Given below: work function and density of states near the Fermi level of 10 films with (110) faces that contain silicon. All values were calculated with r2SCAN, using the unnamed code. Structures: relaxed with PBEsol before these calculations.

| crystal | crystal structure | film | work function (eV) | DOS within 0.2 eV of the Fermi level (states/eV per atom) |
|---|---|---|---|---|
| ZrTiSi4(110) | F222 | 4.3 Å | 3.526 | 0.333 |
| HfTiSi4(110) | F222 | 4.2 Å | 3.568 | 0.360 |
| ScVSi4(110) | F222 | 4.1 Å | 3.682 | 0.487 |
| TiTaSi4(110) | F222 | 6.2 Å | 4.245 | 0.596 |
| MnFePdSi(110) | F-43m | 8.2 Å | 4.562 | 0.556 |
| NbNiSi(110) | half-Heusler | 6.0 Å | 4.605 | 0.508 |
| Co3Ru2Si5(110) | P4/mmm | 8.1 Å | 4.749 | 0.456 |
| MnCoNiSi(110) | – | 8 Å, Ni at the surface | 4.772 | 0.464 |
| CoRuSi4(110) | C2/m | 7.1 Å | 4.780 | 0.424 |
| Al6Ni5Ru5Si4(110) | – | 10 Å, Si at the surface | 4.922 | 0.252 |

The density of states near the Fermi level does not follow the work function in any clear way. Mean density of states near the Fermi level: 0.377 states/eV per atom for the 3 crystals that contain ruthenium, 0.472 states/eV per atom for the rest.